# Point defects in crystals that contain silicon compared by distance to the site's neighbours, change in volume per atom and maximum gap near the Fermi level

Each row of the table is one of 6 point defects in crystals that contain silicon, and the columns give the distance to the site's neighbours, change in volume per atom and maximum gap near the Fermi level. These values were obtained by calculation with r2SCAN in GPAW.

| crystal | crystal structure | defect | mean distance to neighbours (Å) | change in volume (%) | max. gap near the Fermi level (eV) |
|---|---|---|---|---|---|
| SiC | wurtzite | P-doped, cell of 48 atoms | 2.16 | 2.4 | 2.4 |
| Si2GeSnO8 | Pm | 6.25% F | 2.04 | 4.1 | 2.7 |
| Si3N4 | Fd-3m | 16.7% Sb | 2.00 | 11.2 | 2.6 |
| Si7Ge | P-43m | As-doped, cell of 32 atoms | 2.43 | -0.3 | 0.4 |
| SiGe | I-4m2 | 6.67% As | 2.46 | -0.1 | 0.7 |
| Si | diamond | 3.12% P | 2.34 | -0.8 | 0.8 |

For maximum gap near the Fermi level, the table runs from 0.4 eV for As-doped Si7Ge up to 2.7 eV for Si2GeSnO8 with 6.25% F. Sort the rows by distance to the site's neighbours and the maximum gap near the Fermi level mostly drops as you go, so a larger distance to the site's neighbours usually means a smaller maximum gap near the Fermi level. Si2GeSnO8 with 6.25% F and Si3N4 with 16.7% Sb run against this tendency. Si2GeSnO8 with 6.25% F has the larger distance to the site's neighbours of the two (2.04 Å and 2.00 Å), while its maximum gap near the Fermi level is larger (2.7 eV and 2.6 eV).